Calculated mean nearest-neighbour distance and surface energy for films that contain titanium

For 8 films that contain titanium, we calculated the mean nearest-neighbour distance and surface energy with PBE in VASP, and the results are listed in the table.

```json
[
  {"crystal": "TiSnPb2O6(100)", "crystal structure": "I4/m", "film": "8.5 Å", "mean nearest-neighbour distance (Å)": 2.06, "surface energy (J/m²)": 0.8},
  {"crystal": "TiTaN(100)", "crystal structure": "Cmmm", "film": "3.5 Å", "mean nearest-neighbour distance (Å)": 2.08, "surface energy (J/m²)": 2.2},
  {"crystal": "MgTi2O5(001)", "crystal structure": "Cmcm", "film": "10.1 Å", "mean nearest-neighbour distance (Å)": 1.85, "surface energy (J/m²)": 1.1},
  {"crystal": "TiBeB(11-20)", "crystal structure": "P-6m2", "film": "9.8 Å", "mean nearest-neighbour distance (Å)": 2.02, "surface energy (J/m²)": 3.3},
  {"crystal": "HfTiO4(010)", "crystal structure": "P2_1/m", "film": "3.6 Å", "mean nearest-neighbour distance (Å)": 1.87, "surface energy (J/m²)": 0.4},
  {"crystal": "TiSi2O6(001)", "crystal structure": "C2/c", "film": "5.0 Å", "mean nearest-neighbour distance (Å)": 1.66, "surface energy (J/m²)": 1.8},
  {"crystal": "TiCoO3(0001)", "crystal structure": "R-3", "film": "9.3 Å", "mean nearest-neighbour distance (Å)": 1.90, "surface energy (J/m²)": 0.7},
  {"crystal": "HfTiN2(010)", "crystal structure": "Pmmn", "film": "6.6 Å", "mean nearest-neighbour distance (Å)": 2.13, "surface energy (J/m²)": 1.4}
]
```

Knowing the surface energy of a crystal here tells you little about its mean nearest-neighbour distance.